Calculated density of states near the Fermi level, formation energy and lattice parameter a for crystals of the CsCl type that contain nickel

The table below covers 7 crystals of the CsCl type that contain nickel. Its columns give the density of states near the Fermi level, formation energy and lattice parameter a. None of these values was measured. They come from AM05 calculations in VASP. The mean atomic mass is listed for comparison. It is worked out from the formula alone.

| crystal | mean atomic mass (u) | DOS within 0.2 eV of the Fermi level (states/eV per atom) | formation energy (eV/atom) | a (Å) |
|---|---|---|---|---|
| NiCu | 61.1 | 1.576 | 0.084 | 2.786 |
| FeNi | 57.3 | 1.627 | 0.106 | 2.804 |
| AlNi | 42.8 | 0.411 | -0.683 | 2.862 |
| MnNi | 56.8 | 0.776 | 0.047 | 2.867 |
| GaNi | 64.2 | 0.424 | -0.449 | 2.870 |
| TiNi | 53.3 | 1.374 | -0.357 | 2.968 |
| ZrNi | 75.0 | 1.128 | -0.355 | 3.165 |

Compare the formation energy with the density of states near the Fermi level. On the whole, a higher formation energy comes with a higher density of states near the Fermi level. Compare MnNi with TiNi. The formation energy is 0.047 eV/atom for MnNi and -0.357 eV/atom for TiNi. By the tendency, you would expect the opposite of what we find: the density of states near the Fermi level of MnNi is lower, 0.776 states/eV per atom against 1.374 states/eV per atom.